We calculate the volume per atom, density, maximum zone-centre phonon frequency without LO shift and Young's modulus of 15 crystals that contain lanthanum with MACE-MPA-0+D3(BJ), using MACE, and collect the results in the table below.

| crystal | structure | volume per atom (Å³) | density (g/cm³) | max. phonon at Γ, no LO shift (cm⁻¹) | Young's modulus (GPa) |
|---|---|---|---|---|---|
| La2Si2O7 | P2_1/m | 14.8 | 4.6 | 999.6 | 110.18 |
| LaScAl2O6 | P-3m1 | 11.8 | 4.7 | 799.2 | 167.85 |
| La2GeCl2 | R-3m | 29.3 | 4.8 | 213.9 | 35.42 |
| LaYSc2O6 | P-3m1 | 14.3 | 4.8 | 692.5 | 163.25 |
| LaYAl2O6 | P-3m1 | 12.6 | 5.0 | 850.7 | 137.02 |
| NaLaTe2 | R-3m | 33.0 | 5.2 | 163.1 | 45.15 |
| La2YCu3O6 | C2/m | 17.2 | 5.3 | 649.4 | 88.80 |
| LaAlCu2O4 | C2/m | 13.6 | 5.4 | 694.3 | 97.45 |
| LaLuS3 | P2_1/m | 24.7 | 5.5 | 335.9 | 65.30 |
| La2HSe2I | Pmm2 | 27.5 | 5.7 | 1171.4 | 61.37 |
| LaSc4InN6 | C2/m | 12.6 | 5.7 | 609.3 | 266.07 |
| LiLaSn2O6 | Fm-3m | 13.1 | 6.1 | 847.4 | 216.56 |
| LaAl2BiO6 | P-3m1 | 13.1 | 6.3 | 821.0 | 80.42 |
| La2TiBiO6 | R3 | 16.0 | 6.5 | 633.3 | 76.79 |
| NaLaHf2O6 | P4/mmm | 13.6 | 7.5 | 807.9 | 209.05 |

The volume per atom and the Young's modulus tend to run in opposite directions: where the volume per atom is larger, the Young's modulus is usually lower. A case that does not fit is the comparison of LaYSc2O6 (volume per atom 14.3 Å³, Young's modulus 163.25 GPa) with LaAl2BiO6 (volume per atom 13.1 Å³, Young's modulus 80.42 GPa), where the larger volume per atom is accompanied by a higher Young's modulus. NaLaHf2O6 and LaYAl2O6 also depart from the tendency. NaLaHf2O6 has the larger volume per atom of the two, at 13.6 Å³ against 12.6 Å³, yet its Young's modulus of 209.05 GPa is higher than the 137.02 GPa of LaYAl2O6. Grouping the 3 crystals that contain scandium gives a mean Young's modulus of 199.06 GPa. Outside this group the mean is 101.96 GPa. LaSc4InN6 has the highest Young's modulus in the table (266.07 GPa), and La2GeCl2 has the lowest Young's modulus (35.42 GPa).